Calculated maximum atomic spin moment and degree of spin polarisation near the Fermi level of crystals that contain iron

The following 14 crystals that contain iron are shown with maximum atomic spin moment and degree of spin polarisation near the Fermi level. The calculations used PBE and were run in VASP. Before these calculations, all crystal structures had been relaxed with PBEsol. The mean atomic mass needs no calculation. The formula alone fixes it.

```json
[
  {"crystal": "Fe3Si", "structure": "Fm-3m", "mean atomic mass (u)": 48.9, "max. spin moment of an atom (μB)": 2.479, "degree of spin polarisation (%)": 3},
  {"crystal": "MnFe4Co3", "structure": "P4/mmm", "mean atomic mass (u)": 56.9, "max. spin moment of an atom (μB)": 2.720, "degree of spin polarisation (%)": 10},
  {"crystal": "AlFe3", "structure": "Cu3Au type", "mean atomic mass (u)": 48.6, "max. spin moment of an atom (μB)": 2.288, "degree of spin polarisation (%)": 19},
  {"crystal": "MnFeCo2", "structure": "Pmmm", "mean atomic mass (u)": 57.2, "max. spin moment of an atom (μB)": 1.865, "degree of spin polarisation (%)": 31},
  {"crystal": "MnFeCo", "structure": "I4mm", "mean atomic mass (u)": 56.6, "max. spin moment of an atom (μB)": 2.365, "degree of spin polarisation (%)": 36},
  {"crystal": "MnFeCo3Pt3", "structure": "R-3m", "mean atomic mass (u)": 109.1, "max. spin moment of an atom (μB)": 3.074, "degree of spin polarisation (%)": 41},
  {"crystal": "Fe3Ni3Se4", "structure": "Cm", "mean atomic mass (u)": 65.9, "max. spin moment of an atom (μB)": 2.621, "degree of spin polarisation (%)": 44},
  {"crystal": "Fe3CoPt2", "structure": "P3m1", "mean atomic mass (u)": 102.8, "max. spin moment of an atom (μB)": 2.748, "degree of spin polarisation (%)": 50},
  {"crystal": "Fe3Co2Ni3", "structure": "P-4m2", "mean atomic mass (u)": 57.7, "max. spin moment of an atom (μB)": 2.613, "degree of spin polarisation (%)": 53},
  {"crystal": "MnFeCo3Pd3", "structure": "R-3m", "mean atomic mass (u)": 75.9, "max. spin moment of an atom (μB)": 3.384, "degree of spin polarisation (%)": 55},
  {"crystal": "FeCo", "structure": "CsCl type", "mean atomic mass (u)": 57.4, "max. spin moment of an atom (μB)": 2.734, "degree of spin polarisation (%)": 59},
  {"crystal": "FeNi3", "structure": "R-3m", "mean atomic mass (u)": 58.0, "max. spin moment of an atom (μB)": 2.466, "degree of spin polarisation (%)": 67},
  {"crystal": "Fe4Co3Ni", "structure": "P4/mmm", "mean atomic mass (u)": 57.4, "max. spin moment of an atom (μB)": 2.738, "degree of spin polarisation (%)": 71},
  {"crystal": "Fe2O3", "structure": "R-3c", "mean atomic mass (u)": 31.9, "max. spin moment of an atom (μB)": 0.937, "degree of spin polarisation (%)": 99}
]
```

The degree of spin polarisation near the Fermi level does not follow the mean atomic mass in any clear way. The degree of spin polarisation near the Fermi level ranges from 3 % for Fe3Si to 99 % for Fe2O3.